For 12 films with (110) faces, the electron affinity, minimum direct gap and ionisation energy were calculated with r2SCAN, using GPAW, and are collected in the following table. The crystal structures had been relaxed with PBE before these calculations were made.

```
crystal         crystal structure             film  electron affinity (eV)  minimum direct gap (eV)  ionisation energy (eV)
TiSnSe4(110)                 Imma            5.3 Å                     5.2                    0.824                     5.9
LiCdAs(110)          half-Heusler            8.9 Å                     3.6                    0.857                     4.4
SiGe(110)             zinc blende  9.9 Å, H-capped                     3.3                    1.349                     4.7
InP(110)              zinc blende           10.5 Å                     4.0                    1.373                     5.4
ScAl2GaN4(110)               P4mm            4.3 Å                     2.9                    1.414                     4.3
GaAs(110)             zinc blende            4.1 Å                     3.7                    2.082                     5.5
GaP(110)              zinc blende            7.8 Å                     4.1                    2.179                     5.7
AlAs(110)             zinc blende            4.1 Å                     3.6                    2.518                     5.9
SiC(110)              zinc blende  6.2 Å, H-capped                     2.5                    2.885                     5.4
CsH(110)                CsCl type           10.9 Å                     0.4                    3.262                     3.0
BeS(110)              zinc blende           12.1 Å                     3.6                    3.829                     6.8
CsI(110)                CsCl type           13.2 Å                     1.1                    4.069                     5.2
```

Of all crystals listed, BeS(110) has the highest ionisation energy, at 6.8 eV, and CsH(110) the lowest, at 3.0 eV. Where the electron affinity is larger, the ionisation energy is mostly higher too. Against this tendency, LiCdAs(110) has a larger electron affinity than SiC(110) (3.6 eV against 2.5 eV) and still a lower ionisation energy (4.4 eV against 5.4 eV).